Minimum direct gaps of crystals that contain tungsten

The following table summarizes the minimum direct gaps of 9 crystals that contain tungsten, as calculated with VASP at the LAK level. The atomic positions and cell parameters had been optimized with PBEsol before these calculations were performed. Unlike the other columns, the mean atomic mass is determined by the composition alone and was not calculated.

```
crystal   structure  mean atomic mass (u)  minimum direct gap (eV)
WGeO5          I4mm                  48.1                     2.88
HfWO5          I4mm                  63.2                     2.02
WO3          P4/ncc                  58.0                     1.68
WSnO5        Pmc2_1                  54.6                     1.39
W3MoO12          P4                  52.5                     1.17
WMoO6          Cmcm                  47.0                     0.74
WMoO6        I4/mmm                  47.0                     0.65
W2SiGeO8       Cmm2                  49.7                     0.50
WSi2GeO8       C2/m                  36.7                     0.25
```

A higher mean atomic mass is generally accompanied by a larger minimum direct gap, although the trend is not strict. An exception is found for WSnO5 and WGeO5. The mean atomic mass of WSnO5 is higher (54.6 u against 48.1 u), yet its minimum direct gap is smaller (1.39 eV against 2.88 eV). The largest minimum direct gap in the table is found for WGeO5 (2.88 eV), and the smallest for WSi2GeO8 (0.25 eV).